**Calculated mean nearest-neighbour distance and density for crystals of space group Pnma**

We have now calculated the mean nearest-neighbour distance and density for 16 crystals of space group Pnma, using r2SCAN in VASP, and the results are collected in the table.

| crystal | mean nearest-neighbour distance (Å) | density (g/cm³) |
|---|---|---|
| W3C | 2.1752 | 17.92 |
| AlIr | 2.5331 | 12.51 |
| Ru2Si | 2.4459 | 9.78 |
| Mo3C | 2.1796 | 9.69 |
| LiTaO3 | 1.9214 | 7.73 |
| Ni4B3 | 1.9849 | 7.72 |
| LiTa2O5 | 1.9088 | 7.38 |
| Cr3C | 2.0313 | 7.30 |
| TiNiGe | 2.4373 | 7.22 |
| ZnBiS | 2.4802 | 6.16 |
| CuSbSe2 | 2.4506 | 5.94 |
| ZrCrO3 | 2.0124 | 5.32 |
| YAl3Ni | 2.5228 | 4.38 |
| CaZrO3 | 2.1112 | 4.29 |
| BaH2 | 2.6654 | 4.19 |
| NaScSe2O6 | 1.8177 | 3.73 |

As far as this table goes, the density and the mean nearest-neighbour distance look unrelated.